Calculated here with r2SCAN in GPAW: band gap and effective electron mass of 14 crystals that contain sulfur, one row per crystal. Relaxation of the structures was done separately, with r2SCAN+D3(BJ), ahead of these runs.

| crystal | structure | band gap (eV) | electron mass (mₑ) |
|---|---|---|---|
| TiSnS4 | P3m1 | 0.716 | 0.90 |
| CuBiSCl2 | Cmcm | 0.791 | 0.46 |
| Mo2SeS3 | Pm | 0.920 | 0.70 |
| PtSnS4 | C2/m | 1.017 | 0.44 |
| Hf2SnS6 | C2/m | 1.031 | 0.60 |
| Ga2In2Se3S | Cm | 1.093 | 0.14 |
| Ga8Te3Se3S2 | Pm | 1.095 | 0.19 |
| Sb4Se3S3 | Pm | 1.096 | 0.39 |
| SiSnS4 | P3m1 | 1.193 | 0.45 |
| AgBiSCl2 | Cmcm | 1.327 | 0.38 |
| Al7GaTe3Se3S2 | Pm | 1.355 | 0.58 |
| HfSnS4 | P-3m1 | 1.387 | 0.47 |
| LiBiSCl2 | Cmcm | 2.728 | 0.41 |
| SO2 | Aea2 | 2.848 | 2.41 |

Plotted against each other, band gap and effective electron mass scatter without a clear trend in this set.